### A comparison of crystals of space group I-42d by minimum optical phonon frequency, band gap and effective electron mass

In the table I have put together the minimum optical phonon frequency, band gap and effective electron mass of 8 crystals of space group I-42d. I calculated every value myself in SIESTA at the LDA level.

| crystal | min. optical phonon at Γ (cm⁻¹) | band gap (eV) | electron mass (mₑ) |
|---|---|---|---|
| AlAuTe2 | 15.5 | 0.4 | 0.05 |
| AgGaS2 | 27.8 | 1.1 | 0.14 |
| AlAuS2 | −31.1 | 1.0 | 0.16 |
| NaAlTe2 | 33.2 | 2.2 | 0.19 |
| NaAlS2 | 95.1 | 3.6 | 0.28 |
| LiAlS2 | 124.7 | 3.2 | 0.41 |
| MgSiN2 | 301.7 | 3.4 | 0.42 |
| ScCuSe2 | 35.6 | 1.1 | 0.95 |

As far as I can see, the band gap tends to be larger where the minimum optical phonon frequency is higher, with some exceptions. I noticed at least one case that does not fit. With 15.5 cm⁻¹, the minimum optical phonon frequency of AlAuTe2 is higher than the −31.1 cm⁻¹ of AlAuS2, but the band gap of AlAuTe2 is smaller, at 0.4 eV against 1.0 eV. I found the highest minimum optical phonon frequency for MgSiN2, at 301.7 cm⁻¹, while the lowest belongs to AlAuS2, at −31.1 cm⁻¹. Some frequencies in the table are negative. These are imaginary frequencies, and they show that the structure is not stable as it is.